Using SevenNet with SevenNet-l3i5+D3(BJ), we computed the density and volume per atom of 8 crystals that contain magnesium. The table gives the values. The mean atomic mass in the table was taken from the formula, not calculated.

| crystal | structure | density (g/cm³) | volume per atom (Å³) | mean atomic mass (u) |
|---|---|---|---|---|
| MgZnSi2O6 | Pmc2_1 | 4.83 | 8.3 | 24.18 |
| Mg2SiCO6 | R32 | 3.05 | 10.1 | 18.47 |
| MgHgI4 | P-4m2 | 5.11 | 39.7 | 122.08 |
| MgSnO2 | P4/nmm | 4.93 | 14.7 | 43.75 |
| MgSnO2 | P4mm | 4.37 | 16.6 | 43.75 |
| Mg2TiO4 | P-3m1 | 3.38 | 11.3 | 22.92 |
| Mg3Ti2ZnSi2O12 | P1 | 3.65 | 11.0 | 24.11 |
| MgCdO2 | P-4m2 | 4.94 | 14.2 | 42.18 |

The density was highest for MgHgI4 (5.11 g/cm³) and lowest for Mg2SiCO6 (3.05 g/cm³). In most cases, the crystals with the higher density also showed the higher mean atomic mass. The trend did not hold for MgCdO2 and MgSnO2 (P4mm): MgCdO2 had the higher density (4.94 g/cm³, against 4.37 g/cm³ for MgSnO2 (P4mm)), but its mean atomic mass, 42.18 u, was lower than that of MgSnO2 (P4mm), 43.75 u. More room per atom (16.6 Å³ for MgSnO2 (P4mm), 14.2 Å³ for MgCdO2) explained why MgSnO2 (P4mm) was less dense than MgCdO2 even with heavier atoms. The mean density was 3.84 g/cm³ among the 3 crystals that contain silicon and 4.55 g/cm³ among the rest.